### Table of elastic constant C44, elastic constant C12, maximum zone-centre phonon frequency without LO shift and lattice parameter a for crystals with the Heusler structure

For 12 crystals with the Heusler structure the calculated elastic constant C44, elastic constant C12, maximum zone-centre phonon frequency without LO shift and lattice parameter a are given below. The calculations used PBE and were run in VASP.

\begin{tabular}{lrrrr}
\hline
crystal & C44 (GPa) & C12 (GPa) & max. phonon at Γ, no LO shift (cm⁻¹) & a (Å) \\
\hline
LiGa2Pd & 59 & 78 & 332.2 & 6.193 \\
MnNi2Sn & 82 & 133 & 208.6 & 6.059 \\
ScAg2Au & 61 & 104 & 193.6 & 6.668 \\
CdFeCo2 & 80 & 138 & 234.1 & 5.966 \\
ScZn2Au & 67 & 90 & 235.2 & 6.431 \\
Mg2MnIn & 39 & 47 & 216.3 & 6.851 \\
TiCu2Ag & 79 & 119 & 230.8 & 6.139 \\
LiGa2Ru & 85 & 106 & 384.1 & 6.068 \\
AlFe2W & 130 & 227 & 340.3 & 5.853 \\
Li2AlTl & 39 & 30 & 309.1 & 6.633 \\
Al2AgPd & 67 & 118 & 241.8 & 6.269 \\
Ni2PdSn & 86 & 161 & 209.6 & 6.102 \\
\hline
\end{tabular}

The largest lattice parameter a in the table belongs to Mg2MnIn (6.851 Å), the smallest to AlFe2W (5.853 Å). In most pairs of crystals, the one with the larger lattice parameter a has the lower elastic constant C44. The tendency does not hold for Ni2PdSn and CdFeCo2. Although Ni2PdSn has the larger lattice parameter a, 6.102 Å compared with 5.966 Å, its elastic constant C44 of 86 GPa is higher than the 80 GPa of CdFeCo2. A further exception is ScZn2Au compared with LiGa2Pd. Although ScZn2Au has a larger lattice parameter a (6.431 Å versus 6.193 Å), its elastic constant C44 of 67 GPa is higher than the 59 GPa found for LiGa2Pd.